# Maximum gap near the Fermi level, substitution energy and change in volume per atom of point defects in crystals that contain sulfur

The table lists the maximum gap near the Fermi level, substitution energy and change in volume per atom of 14 point defects in crystals that contain sulfur, calculated with LDA in CP2K 2026.2.

```
crystal    crystal structure                                                                 defect  max. gap near the Fermi level (eV)  substitution energy (eV)  change in volume (%)
MgHgS2                   R3m   Al-doped, +1.5% biaxial strain in the (0001) plane, cell of 28 atoms                                0.69                      -1.5                  -0.8
Cu2HgGeS4             Pmn2_1                                             Ga-doped, cell of 32 atoms                                0.21                      -0.7                   0.1
Ge3TeSeS                P3m1                                             Al-doped, cell of 24 atoms                                0.25                      -0.5                  -1.3
ZrSnSe3S                P3m1                                             Cl-doped, cell of 24 atoms                                0.20                      -0.4                  -0.3
ZrSeS                   C2/m                                             Br-doped, cell of 36 atoms                                0.36                      -0.2                   0.8
MoTeS                     Cm                                              V-doped, cell of 27 atoms                                0.54                      -0.1                  -1.5
CdZnS2                 P-4m2                                             Al-doped, cell of 32 atoms                                1.32                      -0.1                  -0.2
Cd3TeS2               Cmc2_1                                              I-doped, cell of 36 atoms                                0.80                       0.3                   1.5
MgCdS2                  R-3m                                             Ga-doped, cell of 28 atoms                                0.83                       0.4                  -0.8
Sb2TeSeS                 R3m    P-doped, −1.5% biaxial strain in the (0001) plane, cell of 35 atoms                                0.30                       1.3                  -0.4
MoSeS                   C2/m                                             Te-doped, cell of 24 atoms                                0.68                       1.5                   3.1
GaS                 P6_3/mmc  Cd-doped, −2.25% biaxial strain in the (0001) plane, cell of 32 atoms                                1.24                       1.7                  -1.1
Y2CdS4                spinel                                             Bi-doped, cell of 28 atoms                                1.15                       1.8                   2.0
ZnS              zinc blende                                             In-doped, cell of 32 atoms                                1.62                       2.0                   2.9
```

The values of maximum gap near the Fermi level span from 1.62 eV for In-doped ZnS down to 0.20 eV for Cl-doped ZrSnSe3S. The substitution energy and the maximum gap near the Fermi level tend to rise together across the table. The tendency does not hold for Te-doped MoSeS and Al-doped CdZnS2. Although Te-doped MoSeS has a higher substitution energy, 1.5 eV against -0.1 eV, its maximum gap near the Fermi level of 0.68 eV is smaller than the 1.32 eV of Al-doped CdZnS2. Defect energies are computed for neutral defects. The atoms involved are exchanged with the pure elements.